The table below lists the maximum gap near the Fermi level, change in volume per atom and distance to the site's neighbours of 13 point defects in crystals that contain selenium, calculated with r2SCAN+rVV10 in the unnamed code.

| crystal | crystal structure | defect | max. gap near the Fermi level (eV) | change in volume (%) | mean distance to neighbours (Å) |
|---|---|---|---|---|---|
| HgSe | P3_221 | Ni-doped, cell of 24 atoms | 0.22 | -4.2 | 2.35 |
| Ge2SnPbSe4 | Pm | 12.5% Cl, +2.25% biaxial strain in the (001) plane | 0.73 | -2.0 | 2.91 |
| InSe | P6_3/mmc | Hf-doped, cell of 32 atoms | 0.66 | -1.2 | 2.66 |
| CdSe | wurtzite | Mo-doped, cell of 36 atoms | 1.32 | -0.5 | 2.48 |
| GeSe | Pnma | Si-doped, cell of 32 atoms | 0.97 | -0.4 | 2.46 |
| GeSe2 | I-42d | S-doped, cell of 48 atoms | 1.81 | -0.4 | 2.24 |
| TiSnSe2S2 | P3m1 | Ta-doped, cell of 24 atoms | 0.32 | -0.2 | 2.54 |
| W2Se3S | Cm | 25% Nb | 0.96 | 0.6 | 2.55 |
| MgMnCr4Se8 | F-43m | Ti-doped, cell of 28 atoms | 0.32 | 0.8 | 2.60 |
| CdAg2SnSeS3 | Cm | 8.33% Cl | 0.31 | 0.8 | 2.76 |
| ZnSe | zinc blende | Hg-doped, cell of 54 atoms | 1.72 | 1.0 | 2.61 |
| WSe2 | P6_3/mmc | Sb-doped, cell of 24 atoms | 1.05 | 1.4 | 2.75 |
| Na2LiCuSe2 | P-6m2 | 5.56% Cl | 0.66 | 1.5 | 2.38 |

The change in volume per atom is largest for Na2LiCuSe2 with 5.56% Cl and smallest for Ni-doped HgSe, at 1.5 % and -4.2 % respectively. No clear trend connects the change in volume per atom with the distance to the site's neighbours for these crystals.